Here are 12 point defects in crystals that contain titanium. The columns show change in volume per atom and distance to the site's neighbours. These are calculated values. The method is PET-OMAD-S, and the program is UPET.

\begin{tabular}{lrrrr}
\hline
crystal & crystal structure & defect & change in volume (\%) & mean distance to neighbours (Å) \\
\hline
TiSi2 & Cmcm & 5\% Sb & 2.6 & 2.86 \\
Ti6AuIr & Pm-3 & Li-doped, cell of 32 atoms & 0.0 & 2.83 \\
ZrTi2Pb3O9 & Pm & Sr-doped, cell of 30 atoms & -0.8 & 2.67 \\
HfTi2CN2 & I4/mmm & Se-doped, cell of 30 atoms & 5.3 & 2.43 \\
TiVRuC & P-3m1 & Se-doped, cell of 32 atoms & 3.6 & 2.29 \\
Hf2TiC2N & I4mm & Mo-doped, cell of 30 atoms & -1.2 & 2.25 \\
HfTi3N4 & C2/m & 12.5\% O & 0.4 & 2.24 \\
HfTiN2 & P3m1 & Mo-doped, cell of 48 atoms & -0.6 & 2.23 \\
Ti2CN & P-3m1 & 5.56\% Hf & 1.4 & 2.19 \\
TiMo3CN3 & P3m1 & 16.7\% W & 0.4 & 2.10 \\
TiRuMo2N2 & Imm2 & 10\% W & 0.1 & 2.08 \\
TiPO4 & Cmcm & 16.7\% Ge & 1.5 & 1.75 \\
\hline
\end{tabular}

Se-doped HfTi2CN2 has the largest change in volume per atom in the table, at 5.3 %. Mo-doped Hf2TiC2N has the smallest, at -1.2 %. There is no clear trend between the distance to the site's neighbours and the change in volume per atom. High and low values are mixed. A similar distance to the site's neighbours does not mean a similar change in volume per atom. Se-doped TiVRuC has 2.29 Å and Mo-doped Hf2TiC2N has 2.25 Å. Yet their change in volume per atom values are 3.6 % and -1.2 %.